## Minimum direct gap, ionisation energy and electron affinity across films that contain germanium

Here are 11 films that contain germanium, each with its minimum direct gap, ionisation energy and electron affinity as calculated with LDA in CP2K 2026.2. All structures had been relaxed with r2SCAN before these calculations.

```
crystal	crystal structure	film	minimum direct gap (eV)	ionisation energy (eV)	electron affinity (eV)
Mg2Ge(111)	antifluorite	3.7 Å	0.710	3.7	3.09
Ge3Sn(10-10)	P-3m1	10.8 Å, H-capped	0.285	4.0	3.74
SiGe(110)	Imm2	10.3 Å, H-capped	1.504	4.3	3.51
Si3GeSn2(100)	Imm2	6.1 Å, H-capped	0.889	4.5	3.64
SiGe2(100)	Imma	4.0 Å, H-capped	2.133	4.8	2.63
GeSiC2(100)	P-4m2	4.7 Å, H-capped	3.028	4.8	2.04
GeSn5C4(11-20)	R3m	3.7 Å	0.791	5.2	4.41
ZnGeN2(11-20)	R3m	8.0 Å	0.449	5.7	5.32
Al2Ga2GeO8(001)	C2/m	22.9 Å	1.451	7.0	5.59
TiGeO4(100)	I-4m2	7.4 Å	2.958	7.5	4.67
Si2Ge2F(0001)	–	13 Å, H-capped, F at the surface	0.591	7.6	7.04
```

The range of electron affinity runs from 2.04 eV for GeSiC2(100) up to 7.04 eV for Si2Ge2F(0001). On the whole, the electron affinity and the ionisation energy rise together, though not in every case. The tendency does not hold for Ge3Sn(10-10) and SiGe2(100). With 3.74 eV, Ge3Sn(10-10) has a larger electron affinity than SiGe2(100) (2.63 eV), while its ionisation energy, 4.0 eV, is lower than that of SiGe2(100) (4.8 eV).